Table of volume per atom and density for crystals with the fluorite structure

Calculated values of volume per atom and density are tabulated for 12 crystals with the fluorite structure. The method is LDA and the program VASP. The mean atomic mass is fixed by the formula and is not an output of the calculations.

| crystal | volume per atom (Å³) | mean atomic mass (u) | density (g/cm³) |
|---|---|---|---|
| MgI2 | 32.8 | 92.70 | 4.7 |
| SmBr2 | 29.8 | 103.39 | 5.8 |
| SiTe2 | 26.2 | 94.43 | 6.0 |
| PtSe2 | 19.5 | 117.67 | 10.0 |
| NiSi2 | 12.8 | 38.29 | 5.0 |
| CaF2 | 12.6 | 26.02 | 3.4 |
| CoSi2 | 12.2 | 38.37 | 5.2 |
| SnO2 | 10.7 | 50.24 | 7.8 |
| LuH2 | 9.9 | 59.00 | 9.9 |
| ZrH2 | 8.9 | 31.08 | 5.8 |
| MgH2 | 8.4 | 8.77 | 1.7 |
| TiH2 | 6.8 | 16.63 | 4.0 |

At 32.8 Å³, the volume per atom of MgI2 is the largest in the table. That of TiH2, 6.8 Å³, is the smallest. On the whole, the mean atomic mass is higher where the volume per atom is larger. MgI2 and PtSe2 go against this: MgI2 has the larger volume per atom (32.8 Å³ against 19.5 Å³), yet its mean atomic mass is lower (92.70 u against 117.67 u). Splitting the table, the 4 crystals that contain hydrogen average 8.5 Å³ in volume per atom, while the others average 19.6 Å³.